## Table of maximum atomic spin moment and gap between filled and empty levels: point defects in crystals that contain nitrogen

For 12 point defects in crystals that contain nitrogen, the maximum atomic spin moment and gap between filled and empty levels below were computed with PBE using CP2K. The geometries come from an earlier relaxation with PBEsol.

| crystal | crystal structure | defect | max. spin moment of an atom (μB) | gap between filled and empty levels (eV) |
|---|---|---|---|---|
| Si5GeN8 | I-4 | Al-doped, cell of 28 atoms | 0.132 | 0.00 |
| Sc2Al3GaN6 | Cm | N vacancy (next to 1 Al, 1 Ga and 2 Sc), cell of 35 atoms | 0.260 | 0.16 |
| Sr2CN2Cl2 | C2/m | 25% S | 0.390 | 0.86 |
| Li2PNO2 | Cmc2_1 | Ge-doped, cell of 36 atoms | 0.392 | 0.00 |
| AlN | wurtzite | Sn-doped, cell of 36 atoms | 0.458 | 0.00 |
| YScAl4N6 | Cm | Ge-doped, cell of 36 atoms | 0.580 | 0.38 |
| AlGa2N3 | Imm2 | Ga vacancy, cell of 29 atoms | 0.708 | 0.43 |
| TiSi5N8 | Pm | S-doped, cell of 28 atoms | 0.744 | 0.00 |
| Si3Ge3N8 | Pm | C-doped, cell of 28 atoms | 0.803 | 0.78 |
| Ge3Sn3N8 | Pm | Sn vacancy (site 1 of 3), cell of 27 atoms | 0.956 | 0.15 |
| Ge3N4 | P31c | Ge vacancy (site 2 of 2), cell of 27 atoms | 1.051 | 0.14 |
| MgGeN2 | P3m1 | Fe-doped, +2% biaxial strain in the (0001) plane, cell of 36 atoms | 3.084 | 0.27 |

The gap between filled and empty levels does not follow the maximum atomic spin moment in any clear way here. Sr2CN2Cl2 with 25% S and Ge-doped Li2PNO2 almost match in maximum atomic spin moment (0.390 μB against 0.392 μB). Their gaps between filled and empty levels, 0.86 eV and 0.00 eV, do not.